Listed are 9 crystals that contain sulfur and their density of states near the Fermi level and Fermi velocity. The calculations used PW91 and were carried out in GPAW 26.7.0. The crystal structures were relaxed beforehand with PBEsol. The mean atomic mass is not a calculated result. It follows from the chemical formula.

| crystal | structure | DOS within 0.2 eV of the Fermi level (states/eV per atom) | mean atomic mass (u) | mean Fermi velocity (×10⁵ m/s) |
|---|---|---|---|---|
| Ga2TeS | P4/mmm | 0.320 | 74.8 | 9.33 |
| In2TeS | P4/mmm | 0.361 | 97.3 | 8.96 |
| Ga2TeS | R-3m | 0.423 | 74.8 | 8.46 |
| GaAuSO | P3m1 | 0.480 | 78.7 | 2.44 |
| In2TeS | R-3m | 0.485 | 97.3 | 7.25 |
| Hg2TeS | R-3m | 0.511 | 140.2 | 5.78 |
| AgSbS2 | Pmmm | 0.521 | 73.4 | 5.39 |
| NiS | NiAs type | 0.622 | 45.4 | 3.65 |
| ZrS | P4/nmm | 0.626 | 61.6 | 5.35 |

The density of states near the Fermi level is highest for ZrS, at 0.626 states/eV per atom, and lowest for Ga2TeS (P4/mmm), at 0.320 states/eV per atom. The Fermi velocity mostly runs against the density of states near the Fermi level. A higher density of states near the Fermi level usually comes with a lower Fermi velocity. Compare AgSbS2 with GaAuSO. With 0.521 states/eV per atom against 0.480 states/eV per atom, AgSbS2 has the higher density of states near the Fermi level. Its Fermi velocity, however, is higher, at 5.39 ×10⁵ m/s against 2.44 ×10⁵ m/s.